Calculated surface energy, mean nearest-neighbour distance and work function of films with (110) faces

GPAW 26.7.0 was used with PBE to calculate the surface energy, mean nearest-neighbour distance and work function of the 10 films with (110) faces tabulated below.

```
crystal       crystal structure    film  surface energy (J/m²)  mean nearest-neighbour distance (Å)  work function (eV)
ScAuGe(110)        half-Heusler   6.7 Å                   1.35                                 2.71               4.365
SrCa(110)                P4/mmm  14.4 Å                   0.39                                 4.01               2.666
NbMn2Al(110)            Heusler   4.2 Å                   2.16                                 2.47               4.341
Sn(110)                I4_1/amd   8.4 Å                   0.51                                 3.01               4.342
Mo(110)                     bcc   4.5 Å                   2.71                                 2.56               4.365
ZrTaC2(110)              P4/mmm   6.9 Å                   1.45                                 2.23               3.304
Nb(110)                     bcc   4.7 Å                   2.11                                 2.70               4.429
ZnCu(110)             CsCl type  12.5 Å                   1.11                                 2.57               4.610
NbBi(110)                I4_1md   5.5 Å                   0.28                                 2.79               4.270
Cu(110)                     fcc   9.0 Å                   1.53                                 2.51               4.351
```

Sorting the table by mean nearest-neighbour distance shows that the surface energy is mostly lower where the mean nearest-neighbour distance is larger, though not in every case. One counter-example is Mo(110), whose mean nearest-neighbour distance of 2.56 Å is larger than the 2.23 Å of ZrTaC2(110). Even so, its surface energy is higher, at 2.71 J/m² compared with 1.45 J/m². Mo(110) (2.56 Å) and ZnCu(110) (2.57 Å) are almost matched in mean nearest-neighbour distance, yet their surface energy differs noticeably, at 2.71 J/m² and 1.11 J/m² respectively. Of the crystals listed, NbBi(110) has the lowest surface energy (0.28 J/m²) and Mo(110) the highest (2.71 J/m²).